# The densities of states near the Fermi level of crystals of space group Ccce

For 6 crystals of space group Ccce, the densities of states near the Fermi level were calculated with PBEsol using FLEUR MaX-R8.1, and the results are collected in the following table. Structural relaxation was done separately, with PBE, before the properties were calculated. The column for mean atomic mass comes from the chemical formula alone and not from the calculations.

```
crystal  DOS within 0.2 eV of the Fermi level (states/eV per atom)  mean atomic mass (u)
Ag4Pd                                                         0.29                   108
CuSn4                                                         0.47                   108
InAg4                                                         0.28                   109
Ag4Sn                                                         0.39                   110
PdSn4                                                         0.34                   116
Ag4Bi                                                         0.33                   128
```

No clear connection between the density of states near the Fermi level and the mean atomic mass can be seen among these crystals. Among the crystals in the table, CuSn4 has the highest density of states near the Fermi level, at 0.47 states/eV per atom, and InAg4 the lowest, at 0.28 states/eV per atom. The 3 crystals that contain tin have a mean density of states near the Fermi level of 0.40 states/eV per atom, compared with 0.30 states/eV per atom for the others.